# Films with (001) faces: density of states near the Fermi level and work function

Below are the density of states near the Fermi level and work function of 17 films with (001) faces. They come from PBEsol calculations in VASP 6.6.1.

| crystal | crystal structure | film | DOS within 0.2 eV of the Fermi level (states/eV per atom) | work function (eV) |
|---|---|---|---|---|
| WO2(001) | rutile | 9.3 Å | 0.3 | 3.39 |
| Al3Fe2(001) | I4/mmm | 21.4 Å | 0.9 | 3.27 |
| Y5Ru2(001) | C2/c | 3.6 Å | 0.9 | 2.88 |
| NiAs2(001) | Pnnm | 5.4 Å | 0.5 | 4.91 |
| Rh(001) | fcc | 3.8 Å | 2.3 | 5.30 |
| Ce2PTe(001) | – | 12 Å, P at the surface | 3.6 | 3.02 |
| Ta3SiGe5(001) | C2 | 6.7 Å | 0.7 | 4.36 |
| SnSb(001) | rock salt | 9.1 Å | 0.6 | 4.28 |
| Ta6Mo(001) | C2/m | 21.7 Å | 1.1 | 3.85 |
| Ti2FeS4(001) | C2/m | 10.1 Å | 0.5 | 5.05 |
| CoNi2PtSi2Ge2(001) | – | 9 Å, Pt at the surface | 0.5 | 4.70 |
| TaC(001) | rock salt | 11.1 Å | 0.3 | 3.73 |
| Ni2Ru3(001) | – | 9 Å, Ni at the surface | 1.3 | 4.80 |
| Fe(001) | fcc | 6.8 Å | 1.0 | 4.91 |
| V(001) | bcc | 5.9 Å | 1.6 | 3.82 |
| ReTe2(001) | Pa-3 | 9.8 Å | 0.6 | 4.58 |
| W11Mo2(001) | – | 8 Å, Mo at the surface | 0.8 | 4.35 |

Work function and density of states near the Fermi level vary without a clear pattern across the table. The work function ranges from 2.88 eV for Y5Ru2(001) to 5.30 eV for Rh(001).